### Calculated lattice parameter b, formation energy and volume per atom for crystals of space group P2_12_12_1

We calculated the lattice parameter b, formation energy and volume per atom of 8 crystals of space group P2_12_12_1 with PBE, using VASP 6.6.1. The results are summarized in the table. The mean atomic mass is not a result of the calculations. It follows directly from the formula.

| crystal | b (Å) | mean atomic mass (u) | formation energy (eV/atom) | volume per atom (Å³) |
|---|---|---|---|---|
| AlH3O3 | 5.16 | 11 | -1.75 | 6.87 |
| BaMnAs | 6.83 | 89 | -0.48 | 26.49 |
| Rb2VAs | 8.12 | 74 | 0.12 | 43.39 |
| SrCoGe | 6.44 | 73 | -0.28 | 22.24 |
| Ag2Se | 7.08 | 98 | -0.07 | 20.55 |
| TeO2 | 5.11 | 53 | -1.03 | 16.82 |
| Mn3IrSi | 6.41 | 77 | -0.29 | 13.29 |
| PdPBr | 6.72 | 72 | -0.18 | 21.81 |

As a rule, the lattice parameter b is larger where the volume per atom is larger, though the trend is not strict. Compare SrCoGe with Ag2Se: the volume per atom is 22.24 Å³ for SrCoGe and 20.55 Å³ for Ag2Se, so SrCoGe has the larger volume per atom. Its lattice parameter b, however, is smaller, 6.44 Å against 7.08 Å. The volume per atom ranges from 6.87 Å³ for AlH3O3 to 43.39 Å³ for Rb2VAs.